Crystals of space group Pa-3 and their calculated density and volume per atom

For 7 crystals of space group Pa-3, the density and volume per atom given in the table were obtained from PBEsol calculations performed with VASP.

```
crystal,density (g/cm³),volume per atom (Å³)
HfTe2,8.36,28.711
WTe2,10.11,24.040
NbTe2,7.38,26.120
CdO2,6.39,12.509
CrS2,4.33,14.842
NiSe2,7.25,16.537
NbAs2,6.47,20.771
```

- Of all entries, HfTe2 shows the largest volume per atom, 28.711 Å³, and CdO2 the smallest, 12.509 Å³.
- In general, a higher density goes along with a larger volume per atom in this set.
- This trend does not hold for every pair, however. Of WTe2 and HfTe2, WTe2 has the higher density (10.11 g/cm³ against 8.36 g/cm³), yet its volume per atom (24.040 Å³) is smaller than that of HfTe2 (28.711 Å³).
- For any crystal, the density is the quotient of the mean atomic mass and the volume per atom. If the mass is given in u and the volume in Å³, a factor of 1.6605 converts this quotient to g/cm³.
- The 3 crystals that contain tellurium have a mean volume per atom of 26.290 Å³, while the remaining ones average 16.165 Å³.
- Although CdO2 and NbAs2 have nearly the same density (6.39 g/cm³ and 6.47 g/cm³), their volumes per atom differ clearly, at 12.509 Å³ and 20.771 Å³.